# The formation energies of crystals that contain boron from calculation

Calculations with VASP 6.6.1 at the PBEsol level supply the formation energies of the 15 crystals that contain boron assembled in the table. Mean atomic masses are included for reference and follow from the formulas rather than from any calculation.

```
crystal,mean atomic mass (u),formation energy (eV/atom)
Na3Ta2NbB2O12 (Amm2),36.9,-2.6010
Na3LiB4O8 (P1),15.4,-2.3058
ScBN2 (Pmc2_1),20.9,-1.1739
YIr3B2 (P6/mmm),114.5,-0.7023
LaRh2B2C (I4/mmm),63.1,-0.6116
Al2BP3 (C222),26.3,-0.3483
Al2GaBP4 (P3m1),32.3,-0.2899
Ga5BP3N3 (Cm),41.2,-0.1565
ScInBN3 (P3m1),35.4,-0.1265
LaGeB12 (P4/mmm),24.4,-0.0973
AlAuRu3B7 (Pm),50.2,-0.0549
BeB12C2 (R-3m),10.9,-0.0361
Mg4AlInB12 (Immm),20.5,-0.0112
Al2B3Sb5 (R3m),69.5,0.3508
InBN2 (P-3m1),38.4,0.3788
```

Within this table, the formation energy and the mean atomic mass show no clear relation to each other. The highest formation energy in the set belongs to InBN2 (0.3788 eV/atom), and the lowest to Na3Ta2NbB2O12 (-2.6010 eV/atom).